This table covers 11 films with (11-20) faces. Their electron affinity and band gap were calculated in GPAW 26.7.0 at the PW91 level. Before these calculations, the crystal structures were relaxed with PBEsol.

\begin{tabular}{lrrrr}
\hline
crystal & crystal structure & film & electron affinity (eV) & band gap (eV) \\
\hline
Al2AsP(11-20) & R3m & 5.9 Å & 5.033 & 0.31 \\
Ga2InAs2P(11-20) & P3m1 & 6.1 Å & 4.749 & 0.42 \\
GeTe(11-20) & R3m & 6.2 Å & 4.339 & 0.46 \\
GaInSb2(11-20) & R3m & 8.9 Å & 3.956 & 0.66 \\
InAlSb2(11-20) & R3m & 9.0 Å & 3.996 & 0.79 \\
ZnCdHgSe3(11-20) & P3m1 & 8.4 Å & 4.422 & 1.19 \\
MgZnNF(11-20) & P-6m2 & 5.3 Å & 3.259 & 1.34 \\
GaInAsP(11-20) & P3m1 & 8.1 Å & 3.674 & 1.56 \\
ZnCd2Te3(11-20) & P3m1 & 6.7 Å & 3.545 & 1.70 \\
CdS(11-20) & wurtzite & 10.3 Å & 4.335 & 1.76 \\
Zn2TeSe(11-20) & P3m1 & 4.1 Å & 2.741 & 3.00 \\
\hline
\end{tabular}

Of all entries, Al2AsP(11-20) has the largest electron affinity, at 5.033 eV, and Zn2TeSe(11-20) the smallest, at 2.741 eV. As the electron affinity rises, the band gap mostly drops, though not in every case. Despite an electron affinity of 4.335 eV, larger than the 3.259 eV of MgZnNF(11-20), CdS(11-20) has a band gap of 1.76 eV, which is larger than the 1.34 eV of MgZnNF(11-20). ZnCdHgSe3(11-20) is another exception: its electron affinity of 4.422 eV is larger than the 3.956 eV of GaInSb2(11-20), yet its band gap of 1.19 eV is larger than the 0.66 eV of GaInSb2(11-20). Averaged over the 4 entries that contain zinc, the electron affinity is 3.492 eV. For the rest it is 4.297 eV. For GeTe(11-20) and CdS(11-20), the electron affinity barely differs (4.339 eV, 4.335 eV), while the band gap does (0.46 eV, 1.76 eV).